Status of the volume per atom, formation energy and density calculations for crystals of space group Amm2 that contain mercury

The table below lists the volume per atom, formation energy and density I have calculated so far for 10 crystals of space group Amm2 that contain mercury, using PBEsol in the unnamed plane-wave code. The column of mean atomic mass is derived from the formula of each crystal rather than calculated.

| crystal | volume per atom (Å³) | formation energy (eV/atom) | mean atomic mass (u) | density (g/cm³) |
|---|---|---|---|---|
| ScZrAgHg5 | 20.1 | −0.268 | 156 | 12.9 |
| Y3Hf3CoHg2 | 22.7 | −0.254 | 140 | 10.3 |
| ScZrAg5Hg | 18.3 | −0.144 | 110 | 9.9 |
| Y3Mg3Ag2Hg | 22.8 | −0.195 | 84 | 6.1 |
| Cd7HgTe2Se6 | 29.6 | −0.468 | 107 | 6.0 |
| Zn7HgTe2Se6 | 24.4 | −0.530 | 87 | 5.9 |
| MgHgH3F | 11.9 | −0.551 | 41 | 5.7 |
| Be7HgTe2Se6 | 19.4 | −0.578 | 62 | 5.3 |
| Cs2HgGeCl6 | 29.3 | −1.339 | 75 | 4.3 |
| Mg7HgTe2Se6 | 28.1 | −0.978 | 69 | 4.1 |

Among these results, Cs2HgGeCl6 has the lowest formation energy (−1.339 eV/atom) and ScZrAg5Hg the highest formation energy (−0.144 eV/atom). On the whole, a higher formation energy is mostly found in the crystals whose density is higher. I note an exception in ScZrAgHg5 compared with ScZrAg5Hg: its density is higher (12.9 g/cm³ versus 9.9 g/cm³), while its formation energy is lower (−0.268 eV/atom versus −0.144 eV/atom). Averaged over the 3 crystals that contain silver, the formation energy is −0.202 eV/atom. For the rest it is −0.671 eV/atom.